### Calculated density and lattice parameter a for crystals of space group I-42d that contain selenium

Here we report the density and lattice parameter a for 9 crystals of space group I-42d that contain selenium, all calculated with WC using GPAW.

| crystal | density (g/cm³) | a (Å) |
|---|---|---|
| GaAgSe2 | 5.68 | 5.9317 |
| GaAuSe2 | 7.20 | 5.8798 |
| LiAlSe2 | 3.45 | 5.8859 |
| GaCuSe2 | 5.56 | 5.5918 |
| AlAgSe2 | 5.04 | 5.9143 |
| SiSe2 | 4.07 | 5.7808 |
| LiGaSe2 | 4.18 | 5.8791 |
| LiInSe2 | 4.47 | 5.9721 |
| GeSe2 | 4.81 | 5.7308 |

The lattice parameter a varies without any clear dependence on the density.